This table covers 10 crystals of space group Pmmm. For each of them it gives the Fermi velocity and density of states near the Fermi level. The values come from BLYP calculations run in VASP 6.6.1. Before these calculations, all structures were relaxed with PBEsol.

| crystal | mean Fermi velocity (×10⁵ m/s) | DOS within 0.2 eV of the Fermi level (states/eV per atom) |
|---|---|---|
| MnFeCoPd | 2.5 | 1.61 |
| MnFeCoPt | 2.6 | 1.51 |
| FeCoPtRh | 3.0 | 1.17 |
| FeCoPdIr | 3.2 | 1.08 |
| FeCoAuPd | 3.1 | 0.87 |
| V2GeSn | 3.5 | 0.85 |
| FeCoCuPd | 3.1 | 0.83 |
| FeCoNiPd | 3.8 | 0.68 |
| FeCoNiPt | 3.8 | 0.68 |
| Mn2PdPt | 4.6 | 0.58 |

- The density of states near the Fermi level ranges from 0.58 states/eV per atom for Mn2PdPt to 1.61 states/eV per atom for MnFeCoPd.
- In most pairs of crystals, the one with the higher density of states near the Fermi level has the lower Fermi velocity.
- Compare FeCoPdIr with FeCoCuPd. FeCoPdIr has the higher density of states near the Fermi level of the two, 1.08 states/eV per atom against 0.83 states/eV per atom. Its Fermi velocity is still higher, 3.2 ×10⁵ m/s against 3.1 ×10⁵ m/s. This pair is an exception.
- The 3 crystals that contain manganese have a mean density of states near the Fermi level of 1.23 states/eV per atom. The others have a mean of 0.88 states/eV per atom.

The results do not establish that all of these crystals can be made. Several may exist only on paper.